Table of formation energy, mean nearest-neighbour distance and minimum direct gap for crystals of space group P6_3mc that contain oxygen

I calculated the formation energy, mean nearest-neighbour distance and minimum direct gap of 17 crystals of space group P6_3mc that contain oxygen with r2SCAN, using the unnamed plane-wave code, and collected the results in the table below.

```
crystal   formation energy (eV/atom)  mean nearest-neighbour distance (Å)  minimum direct gap (eV)
Zn2GeO3                       −1.244                                1.970                    0.728
YInCO                         −1.350                                2.224                    1.445
Zn2CdO3                       −1.437                                1.993                    0.545
GeSnO4                        −1.475                                1.751                    2.887
YGaCO                         −1.549                                2.056                    2.938
SrPbO3                        −1.647                                2.229                    1.878
YAlCO                         −1.882                                1.998                    2.496
SrNiO3                        −1.939                                2.019                    1.921
YScCO                         −2.059                                2.165                    1.609
SnSiO4                        −2.142                                1.657                    3.760
SrSnO3                        −2.200                                2.151                    3.043
SiGeO4                        −2.305                                1.621                    5.127
SrGeO3                        −2.354                                2.033                    4.153
La4CdS6O                      −2.435                                2.591                    2.829
TiGeO4                        −2.457                                1.743                    4.856
HfGeO4                        −2.589                                1.765                    5.190
TiSiO4                        −3.093                                1.648                    4.580
```

The minimum direct gap is largest for HfGeO4, at 5.190 eV, and smallest for Zn2CdO3, at 0.545 eV. As a rule, the minimum direct gap is smaller where the formation energy is higher, though not in every case.

GeSnO4 has a higher formation energy than YScCO (−1.475 eV/atom against −2.059 eV/atom), yet its minimum direct gap is larger (2.887 eV against 1.609 eV). Averaged over the 3 crystals that contain silicon, the minimum direct gap is 4.489 eV. For the rest it is 2.608 eV.

These results do not establish that all of the crystals can be produced. Some of them have so far only been described on paper.